### Entropy at 298 K and Grüneisen parameter of crystals that contain molybdenum

Tabulated are calculated entropy at 298 K and Grüneisen parameter (PBEsol, VASP) for 9 crystals that contain molybdenum.

```
crystal  structure  entropy at 298 K (J/(K·mol of atoms))  Grüneisen parameter at 300 K
MoP      NiAs type                                     23                         1.745
CaMoO4    I4_1/amd                                     23                         0.864
NbMo          Cmme                                     29                         1.627
Al5Mo       P6_322                                     23                         1.628
NbMo3         Cmmm                                     29                         1.590
Mo3P2C         R32                                     19                         1.561
AlMo3        Pm-3n                                     25                         1.676
ZrMoSi        Pnma                                     25                         1.547
NbWMo2        Cmmm                                     30                         1.581
```

Across the table, the Grüneisen parameter gives little indication of the entropy at 298 K. Despite similar Grüneisen parameters, 1.561 and 1.581, the entropy at 298 K of Mo3P2C (19 J/(K·mol of atoms)) differs clearly from that of NbWMo2 (30 J/(K·mol of atoms)). The Grüneisen parameter is largest for MoP, at 1.745, and smallest for CaMoO4, at 0.864.